Here are the distance to the site's neighbours and change in volume per atom I calculated for 13 point defects in crystals that contain gallium, using PET-MAD-S 1.6 as implemented in UPET 0.3.1.

```
crystal     crystal structure                                            defect  mean distance to neighbours (Å)  change in volume (%)
Sc3Al2GaN6                 Cm                                           8.33% O                           2.0390                 -0.07
GaMo2C               P6_3/mmc  25% B, −0.75% biaxial strain in the (0001) plane                           2.1266                  0.19
GaInTe2                I4/mcm                                             25% S                           2.2986                 -4.91
Ga4SbAs2P                 R3m                                            25% Si                           2.4234                 -0.67
Ga3BiAs2                   Cm                                            25% Ge                           2.4246                 -0.38
Al5GaSb2P4                 Cm                        Ge-doped, cell of 24 atoms                           2.4250                 -2.13
Ga5Pd                  I4/mcm                        Zn-doped, cell of 24 atoms                           2.5033                 -0.78
GaIn2P3                  P3m1                        Hg-doped, cell of 24 atoms                           2.5046                 -0.28
Al5GaAs6                 Pmm2                                          16.7% Se                           2.5591                  1.63
Ga4As3P                 P-43m                        Sb-doped, cell of 32 atoms                           2.5989                  2.25
GaBi              zinc blende                                          6.25% Se                           2.6666                 -0.76
GaInSb2                    Cm                        Al-doped, cell of 32 atoms                           2.9051                 -0.22
ScGaInSb3                I4mm                        Hg-doped, cell of 30 atoms                           2.9526                 -0.34
```

The distance to the site's neighbours ranges from 2.0390 Å for Sc3Al2GaN6 with 8.33% O up to 2.9526 Å for Hg-doped ScGaInSb3. In this set of crystals, knowing the distance to the site's neighbours tells you little about the change in volume per atom.